Table of maximum zone-centre phonon frequency without LO shift and band gap for crystals of space group C222

This table reports calculated maximum zone-centre phonon frequency without LO shift and band gap for 6 crystals of space group C222. The calculations were made with PBEsol in CP2K.

```
crystal  max. phonon at Γ, no LO shift (cm⁻¹)  band gap (eV)
HfTi2O6                                976.68           3.70
Ti2SnO6                                956.49           3.43
Hf3WO8                                 767.46           0.00
Si2GeS6                                562.48           1.16
WMo2Si6                                424.13           0.00
AuPdSn8                                150.58           0.00
```

The 3 crystals that contain oxygen have a mean band gap of 2.38 eV, and the others one of 0.39 eV. As a tendency, the maximum zone-centre phonon frequency without LO shift and the band gap rise together: the crystals whose maximum zone-centre phonon frequency without LO shift is higher are mostly those whose band gap is larger. Hf3WO8 does not fit this tendency: its maximum zone-centre phonon frequency without LO shift is higher than that of Si2GeS6 (767.46 cm⁻¹ against 562.48 cm⁻¹), yet its band gap is smaller (0.00 eV against 1.16 eV).